The table below lists the band gap and electron affinity of 14 films that contain iodine, calculated with PBEsol in VASP.

```
crystal          crystal structure                     film  band gap (eV)  electron affinity (eV)
Li3ICl2(110)                I4/mmm                    8.2 Å           4.90                     1.5
RbI(110)                 CsCl type                   15.4 Å           3.19                     1.8
CsK2I3(110)                      –   10 Å, K at the surface           2.91                     2.3
CsTlICl(110)                  P4mm                   10.3 Å           2.74                     2.2
Cs2ZrI6(111)                 Fm-3m                   20.0 Å           1.74                     3.8
Ag2IBr(11-20)                  R3m                    8.9 Å           1.70                     4.2
MgScSe2I(100)                I-4m2                    4.3 Å           1.70                     3.5
In3Tl2I5(001)                    –  12 Å, Tl at the surface           1.49                     3.5
CuI(110)               zinc blende                   14.7 Å           1.46                     3.2
LuCuIN(11-20)                 P3m1                    7.4 Å           1.40                     2.6
BiSI(010)                     Pnma                    6.2 Å           1.37                     4.1
Cs2TeI6(111)                 Fm-3m                   20.1 Å           1.27                     4.4
Cs2SnI4Br2(110)               Imm2                   13.2 Å           0.54                     5.2
AgI(110)                 rock salt                    6.3 Å           0.31                     4.8
```

Crystals with a larger band gap generally have a smaller electron affinity. The tendency does not hold for Cs2ZrI6(111) and LuCuIN(11-20): Cs2ZrI6(111) has the larger band gap of the two, 1.74 eV against 1.40 eV, but its electron affinity, 3.8 eV, is larger than that of LuCuIN(11-20), 2.6 eV. The largest electron affinity belongs to Cs2SnI4Br2(110) (5.2 eV), the smallest to Li3ICl2(110) (1.5 eV).